The table below lists the distance to the site's neighbours and maximum gap near the Fermi level of 10 point defects in crystals that contain indium, all calculated with r2SCAN in VASP 6.6.1.

| crystal | crystal structure | defect | mean distance to neighbours (Å) | max. gap near the Fermi level (eV) |
|---|---|---|---|---|
| ScAl2InS6 | R3 | 12.5% Hg | 2.670 | 2.0 |
| Al2InN3 | Cmc2_1 | Ge-doped, cell of 24 atoms | 1.907 | 1.5 |
| ZnIn2S4 | I-4 | 10% Sn | 2.588 | 1.4 |
| GaIn3P4 | P-43m | 6.25% Te | 2.825 | 1.1 |
| AlIn3As2P2 | Pmm2 | 8.33% Hg | 2.589 | 0.9 |
| Ga2InAs2P | Imm2 | Si-doped, cell of 30 atoms | 2.454 | 0.8 |
| Al2GaInSb4 | Cm | 12.5% Te | 2.837 | 0.7 |
| AlIn2As3 | I-4m2 | 16.7% Te | 2.853 | 0.4 |
| InBi2SbTe6 | – | Zr-doped, sheet, cell of 20 atoms | 2.939 | 0.4 |
| AlIn2N3 | P3m1 | Si-doped, cell of 36 atoms | 1.843 | 0.2 |

Of all the crystals here, ScAl2InS6 with 12.5% Hg has the largest maximum gap near the Fermi level (2.0 eV) and Si-doped AlIn2N3 the smallest (0.2 eV). Whatever the distance to the site's neighbours, the maximum gap near the Fermi level seems to go its own way in this table.